**Crystals that contain sodium: bulk modulus, Young's modulus and formation energy**

This table gives bulk modulus, Young's modulus and formation energy for 15 crystals that contain sodium. Calculations done in MACE at the MACE-MPA-0 level.

```
crystal	structure	bulk modulus (GPa)	Young's modulus (GPa)	formation energy (eV/atom)
Na4Ta2NbBiO12	I4/mmm	157.8	225.82	-2.32
NaLiHf4Bi2O12	Pm	137.7	192.99	-2.85
NaLaSn2O6	Pmm2	144.9	184.04	-2.24
NaLiTa2O6	Pmm2	144.9	181.52	-2.81
Na2Ga2SiGe3O12	P1	96.6	127.76	-2.09
Na2Li2TaNb3O12	R3	92.8	122.16	-2.66
NaLaO2	I4_1/amd	86.1	104.50	-2.83
Na2NbSbO6	R-3	68.2	88.92	-2.15
NaBiS2	Cccm	41.9	64.88	-0.75
Na2La2Sb2O	Imm2	48.2	63.96	-1.46
NaAgGeO3	Pmm2	56.1	58.17	-1.35
NaFe2S4	P2/m	41.1	50.14	-0.54
Na4ZnCdFe2As4	I-42m	32.5	49.46	-0.23
NaH	rock salt	23.1	39.92	-0.26
NaLiS2	P3m1	26.1	28.23	-0.86
```

Formation energy runs from -2.85 eV/atom for NaLiHf4Bi2O12 up to -0.23 eV/atom for Na4ZnCdFe2As4. Formation energy and bulk modulus tend to move in opposite directions here. There are exceptions. NaLaSn2O6 and NaLaO2 go against this. Formation energy: -2.24 eV/atom for NaLaSn2O6, -2.83 eV/atom for NaLaO2. Bulk modulus: 144.9 GPa for NaLaSn2O6, 86.1 GPa for NaLaO2. So NaLaSn2O6 has the higher formation energy but the higher bulk modulus. Mean formation energy for the 10 crystals that contain oxygen: -2.28 eV/atom. For the rest: -0.53 eV/atom.